Calculated elastic constant C33, Poisson's ratio, volume per atom and Debye temperature of crystals of space group P3m1

For 11 crystals of space group P3m1 we tabulate the elastic constant C33, Poisson's ratio, volume per atom and Debye temperature. These are computed results, obtained with SevenNet-l3i5 using SevenNet.

| crystal | C33 (GPa) | Poisson's ratio | volume per atom (Å³) | elastic Debye temperature (K) |
|---|---|---|---|---|
| Ti2NbCN2 | 466.97 | 0.288 | 10.3 | 731.9 |
| ZrHfTiN3 | 407.09 | 0.291 | 11.2 | 554.5 |
| Al3AsP2 | 146.90 | 0.297 | 21.6 | 439.8 |
| In3AsPN | 119.87 | 0.312 | 23.6 | 256.4 |
| MgSiN2 | 271.23 | 0.317 | 11.2 | 705.7 |
| ZrHfTaN3 | 331.14 | 0.347 | 11.5 | 411.4 |
| Cd4Te2SeS | 65.99 | 0.355 | 32.1 | 161.0 |
| Al7Co4Ni3 | 246.54 | 0.365 | 12.9 | 393.6 |
| Hg3SeS2 | 71.85 | 0.373 | 28.3 | 147.0 |
| NiAuSn2 | 120.95 | 0.389 | 20.3 | 180.8 |
| CrW3MoN5 | 661.98 | 0.401 | 10.1 | 378.1 |

- There is a tendency, rather than a strict rule, for a higher Debye temperature to accompany a higher elastic constant C33.
- The trend does not hold for MgSiN2 and CrW3MoN5. Although the Debye temperature of MgSiN2 is higher (705.7 K against 378.1 K), its elastic constant C33 of 271.23 GPa is lower than the 661.98 GPa of CrW3MoN5.
- The mean Debye temperature is 506.3 K among the 6 crystals that contain nitrogen and 264.4 K among those that do not.